Here are 18 films that contain nickel. Their work function, mean nearest-neighbour distance and density of states near the Fermi level were calculated with LDA in SIESTA.

| crystal | crystal structure | film | work function (eV) | mean nearest-neighbour distance (Å) | DOS within 0.2 eV of the Fermi level (states/eV per atom) |
|---|---|---|---|---|---|
| Ni3Cu2Ru(11-20) | – | 7 Å, Ru at the surface | 4.5 | 2.4086 | 1.45 |
| NiSb(10-10) | NiAs type | 3.4 Å | 4.9 | 2.5165 | 1.11 |
| Ni3Cu2Ag(11-20) | – | 7 Å, Ag at the surface | 4.4 | 2.3904 | 1.10 |
| VNi2(001) | Immm | 15.0 Å | 4.9 | 2.4457 | 1.03 |
| ZrNi(001) | – | 8 Å, Ni at the surface | 3.6 | 2.4939 | 0.96 |
| Zr2AlNi(001) | – | 8 Å, Al at the surface | 4.2 | 2.5463 | 0.92 |
| HfNi2Pt2W(100) | – | 8 Å, Pt at the surface | 5.0 | 2.5323 | 0.89 |
| In3Ni2(10-10) | P-3m1 | 3.8 Å | 4.2 | 2.4450 | 0.84 |
| NbNi3(100) | Pmmn | 8.4 Å | 4.6 | 2.4640 | 0.70 |
| Ni3Sn4(001) | C2/m | 10.2 Å | 4.4 | 2.5234 | 0.58 |
| NiSb2(001) | Pnnm | 11.7 Å | 4.7 | 2.4593 | 0.53 |
| ZnGaNi2(110) | – | 8 Å, Ga at the surface | 4.8 | 2.3821 | 0.50 |
| NiPtGe2(010) | P2_1/m | 7.2 Å | 4.8 | 2.3558 | 0.50 |
| Al2Ni(001) | Immm | 16.0 Å | 4.1 | 2.5089 | 0.45 |
| AlNi(110) | CsCl type | 12.1 Å | 4.8 | 2.4204 | 0.42 |
| NiPtSi2(010) | Pmc2_1 | 17.6 Å | 4.8 | 2.3033 | 0.42 |
| ZrNiSi2(010) | Pmn2_1 | 17.2 Å | 3.1 | 2.4128 | 0.41 |
| Ni3PdSi4(001) | – | 11 Å, Pd at the surface | 4.6 | 2.2666 | 0.32 |

Sorting by the mean nearest-neighbour distance does not sort the work function in any clear way.